# Aluminium vacancies in crystals that contain oxygen: maximum atomic spin moment and gap between filled and empty levels

We calculated the maximum atomic spin moment and gap between filled and empty levels for 7 aluminium vacancies in crystals that contain oxygen, using HSE06 in VASP, and collected the results in the table that follows. Before any of this, the structures had been relaxed with a different method, r2SCAN.

```json
[
  {"crystal": "Mg3Al2O6", "crystal structure": "R3m", "defect": "Al vacancy (6-fold site), cell of 43 atoms", "max. spin moment of an atom (μB)": 0.5, "gap between filled and empty levels (eV)": 0.000},
  {"crystal": "Al2SiO5", "crystal structure": "P-1", "defect": "Al vacancy (site 3 of 4), cell of 31 atoms", "max. spin moment of an atom (μB)": 0.5, "gap between filled and empty levels (eV)": 0.000},
  {"crystal": "Al2O3", "crystal structure": "R3m", "defect": "Al vacancy (5-fold site), cell of 34 atoms", "max. spin moment of an atom (μB)": 0.6, "gap between filled and empty levels (eV)": 0.647},
  {"crystal": "ScAl2GaO6", "crystal structure": "R3", "defect": "Al vacancy (site 1 of 2), cell of 39 atoms", "max. spin moment of an atom (μB)": 0.6, "gap between filled and empty levels (eV)": 1.045},
  {"crystal": "ScAl2InO6", "crystal structure": "R3", "defect": "Al vacancy (site 2 of 2), cell of 39 atoms", "max. spin moment of an atom (μB)": 0.6, "gap between filled and empty levels (eV)": 1.103},
  {"crystal": "HfTiAl4O10", "crystal structure": "Amm2", "defect": "Al vacancy (site 1 of 2), cell of 47 atoms", "max. spin moment of an atom (μB)": 0.7, "gap between filled and empty levels (eV)": 1.829},
  {"crystal": "Sc3Al3WO12", "crystal structure": "R3", "defect": "Al vacancy, cell of 37 atoms", "max. spin moment of an atom (μB)": 0.7, "gap between filled and empty levels (eV)": 2.990}
]
```

Of the crystals here, 3 contain scandium. Their mean gap between filled and empty levels is 1.713 eV, against 0.619 eV for the others. The gap between filled and empty levels and the maximum atomic spin moment go the same way on the whole, in that the larger the one, the larger the other, as a rule rather than without fail.